### Data for single layers: calculated mean nearest-neighbour distance and ionisation energy

This table collects calculated mean nearest-neighbour distance and ionisation energy for 7 single layers. The method throughout is r2SCAN, and the program is the unnamed code.

```
crystal    mean nearest-neighbour distance (Å)  ionisation energy (eV)
NiCuO4                                  1.8514                   8.007
Al2SeS                                  2.3822                   6.196
Ga2SeS                                  2.3989                   6.215
In2SeS                                  2.5894                   6.387
HfTiSe4                                 2.5938                   5.626
TiTeSe                                  2.6429                   5.461
BiSbTeSeS                               2.7500                   6.001
```

The ionisation energy ranges from 5.461 eV for TiTeSe to 8.007 eV for NiCuO4. The mean nearest-neighbour distance and the ionisation energy tend to run in opposite directions here. Where the mean nearest-neighbour distance is larger, the ionisation energy is mostly lower. In2SeS and Al2SeS show an exception. The mean nearest-neighbour distance is larger for In2SeS (2.5894 Å, against 2.3822 Å for Al2SeS), yet the ionisation energy of In2SeS is higher: 6.387 eV against 6.196 eV.